# Densities of states near the Fermi level for crystals that contain nickel

This table holds calculated densities of states near the Fermi level of 12 crystals that contain nickel. Method: LDA, program: Quantum ESPRESSO 7.5. The crystal structures were relaxed beforehand with r2SCAN. The mean atomic mass is not a calculated result. It follows from the formula.

```
crystal,structure,DOS within 0.2 eV of the Fermi level (states/eV per atom),mean atomic mass (u)
NiIrSi2,Pmn2_1,0.180,77
NbAl5Ni2,I4/mmm,0.294,43
CoNi2PtSi4,Pm,0.295,60
Ni2Pt2SiGe3,Pm,0.361,94
NbAl3Ni2,P4/mmm,0.404,49
HfAlNi,P-62m,0.420,88
NiSb2,Pnnm,0.421,101
Co2NiCuO4,P2/m,0.433,38
Al4Ni5Cu,P4/mmm,0.453,46
ZrHf2NiSi4,Pm,0.526,77
Ni2Ge,P6_3/mmc,0.612,63
LaNi3B2,P6/mmm,0.739,56
```

The highest density of states near the Fermi level belongs to LaNi3B2 (0.739 states/eV per atom), the lowest to NiIrSi2 (0.180 states/eV per atom). The mean atomic mass does not follow the density of states near the Fermi level in any clear way here. The 4 crystals that contain silicon have a mean density of states near the Fermi level of 0.341 states/eV per atom, the others one of 0.472 states/eV per atom.